Crystals of space group Pm-3m that contain chlorine: band gaps

What follows is a table of 8 crystals of space group Pm-3m that contain chlorine together with their band gaps. The values are not measured but calculated, using PBE0@PBE as implemented in GPAW 26.7.0. The geometries on which these values rest were obtained earlier by relaxation with PBEsol. Unlike the other columns, the mean atomic mass requires no calculation of this kind, since it is fixed by the formula alone.

```json
[
  {"crystal": "Rb3KCl4", "mean atomic mass (u)": 54.66, "band gap (eV)": 7.120},
  {"crystal": "Li4Br3Cl", "mean atomic mass (u)": 37.87, "band gap (eV)": 7.382},
  {"crystal": "K4ICl3", "mean atomic mass (u)": 48.71, "band gap (eV)": 6.499},
  {"crystal": "Rb3AgCl4", "mean atomic mass (u)": 63.26, "band gap (eV)": 4.194},
  {"crystal": "RbAg3Cl4", "mean atomic mass (u)": 68.86, "band gap (eV)": 3.338},
  {"crystal": "RbK3Cl4", "mean atomic mass (u)": 43.07, "band gap (eV)": 7.213},
  {"crystal": "Li4BrCl3", "mean atomic mass (u)": 26.75, "band gap (eV)": 8.167},
  {"crystal": "Ca3AsCl3", "mean atomic mass (u)": 43.07, "band gap (eV)": 3.543}
]
```

A tendency can be seen between the two properties, in that a larger band gap usually comes with a lower mean atomic mass. The tendency does not hold everywhere. Compared with Ca3AsCl3, Rb3KCl4 has the larger band gap (7.120 eV against 3.543 eV) but a mean atomic mass that is higher, 54.66 u against 43.07 u.